### Calculation of band gap and electron affinity for films with (100) faces

The table lists the band gap and electron affinity of 19 films with (100) faces, as calculated with r2SCAN in the unnamed code.

```
crystal            crystal structure                               film  band gap (eV)  electron affinity (eV)
WO3(100)                      P4/ncc                             13.1 Å           1.43                   7.550
MgGa2SiN4(100)                 I-42m                              9.1 Å           0.37                   5.701
Si3SnCl(100)                       –  13 Å, H-capped, Cl at the surface           0.99                   5.032
InAgS2(100)                   Pna2_1                             10.5 Å           1.22                   4.708
AlGa2N3(100)                    Imm2                              4.7 Å           1.71                   3.848
MgNb2S4(100)                    Pnnm                              5.7 Å           0.47                   3.697
CuBiTeO(100)                  P4/nmm                              8.0 Å           0.27                   3.628
Mg2InCuS4(100)                 I-42m                             11.2 Å           1.52                   3.623
Cu2SiS3(100)                  Cmc2_1                              5.4 Å           1.69                   3.578
Zn2CdTe3(100)                  I-4m2                              6.6 Å           1.88                   3.533
SrCaTi2O6(100)                 I-42m                             10.9 Å           3.01                   3.503
Ba6Sr5Pb4S15(100)                  –            11 Å, Pb at the surface           1.47                   3.460
SiC(100)                        C2/m                             10.0 Å           0.96                   3.376
BaZn2P2(100)                  I4/mmm                              7.9 Å           0.63                   3.297
Mg2SbN3(100)                  Cmc2_1                             10.3 Å           1.99                   3.068
Sc2O3(100)                      C2/m                             16.9 Å           4.30                   2.535
SrCl2(100)                      Pnnm                             16.5 Å           5.69                   2.112
Ba2SrS3(100)                    Immm                             11.0 Å           2.14                   1.776
K2Na3Cl5(100)                 I4/mmm                              8.4 Å           5.07                   1.223
```

The smallest electron affinity was calculated for K2Na3Cl5(100) and the largest for WO3(100), with values of 1.223 eV and 7.550 eV respectively. Crystals with a larger electron affinity tend to have a smaller band gap. This tendency is not followed by AlGa2N3(100) and BaZn2P2(100). Although AlGa2N3(100) has the larger electron affinity (3.848 eV, compared with 3.297 eV for BaZn2P2(100)), its band gap of 1.71 eV is larger than the 0.63 eV of BaZn2P2(100).